# Summary of band gap and ionisation energy in films with (010) faces

Below are band gap and ionisation energy of 11 films with (010) faces, all computed with rev-vdW-DF2 using CP2K. The geometries come from an earlier PBE relaxation.

| crystal | crystal structure | film | band gap (eV) | ionisation energy (eV) |
|---|---|---|---|---|
| ZrHfO4(010) | – | 10 Å, O at the surface | 3.314 | 7.313 |
| ZrHfSO3(010) | – | 10 Å, S at the surface | 2.350 | 7.243 |
| ZrHfSeO3(010) | – | 10 Å, Se at the surface | 1.906 | 6.663 |
| Ga2InN3(010) | Imm2 | 20.0 Å | 0.652 | 6.062 |
| LiSbSe2(010) | P2_1/m | 8.6 Å | 0.548 | 5.349 |
| AlIn2AsP2(010) | Imm2 | 12.4 Å | 1.124 | 5.340 |
| Ga5AsP4(010) | Cm | 7.9 Å | 1.208 | 5.320 |
| Ge3TeSeS(010) | Cm | 4.0 Å | 0.916 | 5.193 |
| Si3Ge3SnC(010) | Cm | 3.8 Å | 0.710 | 4.759 |
| Sc4InN5(010) | Immm | 6.8 Å | 0.718 | 4.126 |
| Rb2NiTe2(010) | Immm | 8.2 Å | 0.544 | 3.553 |

The highest ionisation energy belongs to ZrHfO4(010) (7.313 eV), the lowest to Rb2NiTe2(010) (3.553 eV). Where the band gap is larger, the ionisation energy is usually higher too. One case against the tendency is Ga5AsP4(010) versus Ga2InN3(010): band gap 1.208 eV against 0.652 eV, but ionisation energy 5.320 eV against 6.062 eV, so the ionisation energy of Ga5AsP4(010) is lower.